## Computed substitution energy and density of states near the Fermi level of antimony-doped crystals

The table below lists substitution energy and density of states near the Fermi level for 12 antimony-doped crystals, all calculated with rev-vdW-DF2 in Quantum ESPRESSO.

| crystal | crystal structure | defect | substitution energy (eV) | DOS within 0.4 eV of the Fermi level (states/eV per atom) |
|---|---|---|---|---|
| Pt2TeSeS2 | P3m1 | Sb-doped, cell of 24 atoms | -0.17 | 0.259 |
| TaMoTeSe3 | P3m1 | Sb-doped, cell of 24 atoms | 0.51 | 0.401 |
| NbWTe3S | P3m1 | Sb-doped, cell of 24 atoms | 0.69 | 0.473 |
| TiTeSe | P-6m2 | Sb-doped, cell of 24 atoms | 1.01 | 0.720 |
| ZrTaTe4 | P-3m1 | Sb-doped, cell of 24 atoms | 1.06 | 0.392 |
| TiWTe4 | P-6m2 | Sb-doped, cell of 24 atoms | 1.12 | 0.575 |
| NbRhTe2Se2 | Pm | Sb-doped, cell of 24 atoms | 1.17 | 0.307 |
| TiMoSe2S2 | P3m1 | Sb-doped, cell of 24 atoms | 1.35 | 0.347 |
| NbWMo2Se8 | Pmm2 | Sb-doped, cell of 24 atoms | 1.90 | 0.301 |
| TaMoS4 | P-6m2 | Sb-doped, cell of 24 atoms | 2.42 | 0.315 |
| TiMoTe2S2 | P-6m2 | Sb-doped, cell of 24 atoms | 3.21 | 0.595 |
| TaWSe4 | P-6m2 | Sb-doped, cell of 24 atoms | 3.61 | 0.525 |

- For substitution energy, the range runs from -0.17 eV for Sb-doped Pt2TeSeS2 up to 3.61 eV for Sb-doped TaWSe4.
- Knowing the substitution energy of a crystal here tells you little about its density of states near the Fermi level.
- Averaged over the 8 crystals that contain tellurium, the substitution energy is 1.07 eV. The others average 2.32 eV.

For the record, the defects carry no charge, and the energies assume atoms are exchanged with the pure elements.